Below, the table shows the ionisation energy, electron affinity and band gap of 9 films that contain germanium, as we calculate them with HSEsol in VASP. The crystal structures come from an earlier relaxation with PBEsol.

| crystal | crystal structure | film | ionisation energy (eV) | electron affinity (eV) | band gap (eV) |
|---|---|---|---|---|---|
| GeTe(11-20) | R3m | 4.2 Å | 4.70 | 3.893 | 0.81 |
| Ge4Br(111) | – | 13 Å, H-capped, Br at the surface | 5.91 | 5.061 | 0.85 |
| Cd2Ge2BiAs3(110) | – | 8 Å, Bi at the surface | 4.83 | 3.979 | 0.85 |
| SiGeSn(100) | C2/m | 18.6 Å, H-capped | 4.75 | 3.879 | 0.87 |
| Ge15As2N18(0001) | – | 8 Å, As at the surface | 6.41 | 4.409 | 2.00 |
| SiGe(100) | Pmma | 5.9 Å, H-capped | 5.15 | 2.992 | 2.16 |
| SiGeN2O(010) | Cm | 7.5 Å | 7.44 | 4.382 | 3.06 |
| HfGeO4(001) | P2/c | 7.4 Å | 6.95 | 2.670 | 4.28 |
| MgGeO3(0001) | R-3 | 4.6 Å | 6.28 | 1.436 | 4.85 |

As a rule, the table shows a larger band gap for crystals whose ionisation energy is higher. The trend breaks for SiGeN2O(010) and MgGeO3(0001). Although the ionisation energy of SiGeN2O(010) is higher (7.44 eV, compared with 6.28 eV for MgGeO3(0001)), the band gap of SiGeN2O(010) is smaller (3.06 eV, compared with 4.85 eV).

The 3 crystals that contain oxygen have a mean ionisation energy of 6.89 eV, while the others average 5.29 eV. The highest ionisation energy we find is that of SiGeN2O(010), 7.44 eV, and the lowest ionisation energy is that of GeTe(11-20), 4.70 eV.